# Point defects in crystals that contain antimony: distance to the site's neighbours, change in volume per atom and substitution energy

Using the unnamed code and r2SCAN+rVV10, I worked out the distance to the site's neighbours, change in volume per atom and substitution energy of 13 point defects in crystals that contain antimony. The results are gathered in the table.

```
crystal      crystal structure                      defect  mean distance to neighbours (Å)  change in volume (%)  substitution energy (eV)
GaSb               zinc blende   C-doped, cell of 32 atoms                             2.32                 -2.57                       4.2
PbSbS2Br                  C2/m   P-doped, cell of 30 atoms                             2.74                 -0.50                       1.9
Al4Ga2Sb5As               P3m1  Si-doped, cell of 48 atoms                             2.62                  0.05                       1.7
Ga7Sb3As4                   R3   N-doped, cell of 28 atoms                             2.04                 -4.54                       1.1
NaCdSb                    Pnma  In-doped, cell of 24 atoms                             2.93                  0.69                       0.5
Cd2Sn2Sb3P                  C2  Pb-doped, cell of 32 atoms                             2.83                  0.73                       0.5
SbTe                     P-3m1  As-doped, cell of 48 atoms                             3.00                 -0.59                       0.4
GeSb2Te3S                  R3m  Ga-doped, cell of 28 atoms                             2.76                 -0.84                      -0.2
BiSb5Te6Se3                 Cm  Cd-doped, cell of 30 atoms                             2.95                 -1.43                      -0.3
Ge2Sb4Te7Se                 Cm  Sn-doped, cell of 28 atoms                             3.07                 -0.69                      -0.3
Sb2TeSe2                   R3m  Bi-doped, cell of 35 atoms                             2.96                  0.57                      -0.4
Sb2Te3                    R-3m  Mn-doped, cell of 35 atoms                             2.92                 -1.68                      -0.7
Bi4Sb2Te8S                C2/m  Mg-doped, cell of 30 atoms                             2.91                 -2.20                      -1.2
```

The substitution energy and the distance to the site's neighbours largely move against each other: the higher the one, the smaller the other, as a rule. The tendency does not hold for As-doped SbTe compared with Mg-doped Bi4Sb2Te8S. Although the substitution energy of As-doped SbTe is higher (0.4 eV against -1.2 eV), its distance to the site's neighbours, 3.00 Å, is larger than the 2.91 Å of Mg-doped Bi4Sb2Te8S. Splitting the table in two, I get a mean substitution energy of 2.3 eV for the 3 crystals that contain gallium and of 0.0 eV for the rest. The substitution energies range from -1.2 eV for Mg-doped Bi4Sb2Te8S up to 4.2 eV for C-doped GaSb. These are neutral defects, with energies counted for atoms exchanged with the pure elements.